Here we look at 9 crystals that contain platinum. Their formation energy, density of states near the Fermi level and mean nearest-neighbour distance were calculated with PBEsol, using VASP 6.6.1, and are given in the table.

```
crystal          structure  formation energy (eV/atom)  DOS within 0.2 eV of the Fermi level (states/eV per atom)  mean nearest-neighbour distance (Å)
YPt2Si2             I4/mmm                       -1.09                                                      0.584                                2.530
Al3CoAgPt             P4mm                       -0.55                                                      0.354                                2.570
MnAl5Co2AuPt            Pm                       -0.54                                                      0.455                                2.504
InPtSn        half-Heusler                       -0.52                                                      0.314                                2.773
Pt6Si2Sn             P-62m                       -0.49                                                      0.206                                2.475
TaPt             CsCl type                       -0.29                                                      1.335                                2.781
Cd3Pt3Sn2             Pmm2                       -0.16                                                      0.376                                2.791
Ni3Pt2Si3Ge2          P3m1                       -0.14                                                      0.460                                2.386
Cu2Pt                P-3m1                       -0.09                                                      0.358                                2.541
```

Of all the crystals in the table, Cd3Pt3Sn2 has the largest mean nearest-neighbour distance (2.791 Å) and Ni3Pt2Si3Ge2 the smallest (2.386 Å). Comparing the density of states near the Fermi level with the mean nearest-neighbour distance does not show a clear pattern for these crystals.